**Elastic constant C11, longitudinal speed of sound and Poisson's ratio for a set of crystals of three elements**

The 10 crystals of three elements in the table are listed with their elastic constant C11, longitudinal speed of sound and Poisson's ratio. These were obtained from calculations with SevenNet-0 in SevenNet 0.13.0.

| crystal | structure | C11 (GPa) | longitudinal speed of sound (km/s) | Poisson's ratio |
|---|---|---|---|---|
| W3MoO12 | P4/mmm | 564.28 | 7.8 | 0.279 |
| TaVC2 | P4/mmm | 454.86 | 6.7 | 0.354 |
| MnCo2Ni | P3m1 | 337.25 | 6.2 | 0.347 |
| NbRh6Mo | P-6m2 | 315.80 | 5.3 | 0.393 |
| LaGdO3 | P3m1 | 190.76 | 4.6 | 0.387 |
| LiSc2Co | Heusler | 111.57 | 4.9 | 0.391 |
| Zn4CdS5 | I-4m2 | 110.78 | 5.0 | 0.323 |
| GaAlAs2 | R3m | 107.79 | 4.9 | 0.294 |
| DyScTe2 | R-3m | 94.39 | 3.5 | 0.341 |
| GaIn6As7 | R3m | 69.46 | 3.5 | 0.317 |

In this table, the elastic constant C11 and the Poisson's ratio show no clear relation. The highest Poisson's ratio belongs to NbRh6Mo (0.393), the lowest Poisson's ratio to W3MoO12 (0.279).